Calculations with r2SCAN in the unnamed code supply the maximum atomic spin moments of the 8 crystals that contain oxygen gathered in the following table. The crystal structures had been relaxed with PBEsol before these calculations. As for the mean atomic mass, it follows from the formula and involves no calculation.

| crystal | structure | mean atomic mass (u) | max. spin moment of an atom (μB) |
|---|---|---|---|
| EuGaO3 | C2/m | 54 | 5.954 |
| RuWO5 | P4/mmm | 52 | 1.044 |
| VSn2SbO6 | Pmm2 | 51 | 0.721 |
| FeSbO3 | P4mm | 45 | 3.604 |
| LuScMn4O8 | C2/m | 41 | 3.675 |
| ZnCdNi4O8 | I-4 | 39 | 0.857 |
| Mn2FeCuO6 | R3 | 33 | 3.667 |
| LiNbCoO4 | P4_322 | 32 | 2.552 |

Across these crystals, the maximum atomic spin moment does not follow the mean atomic mass in any evident way. Of the crystals listed, EuGaO3 has the largest maximum atomic spin moment, 5.954 μB, and VSn2SbO6 the smallest, 0.721 μB.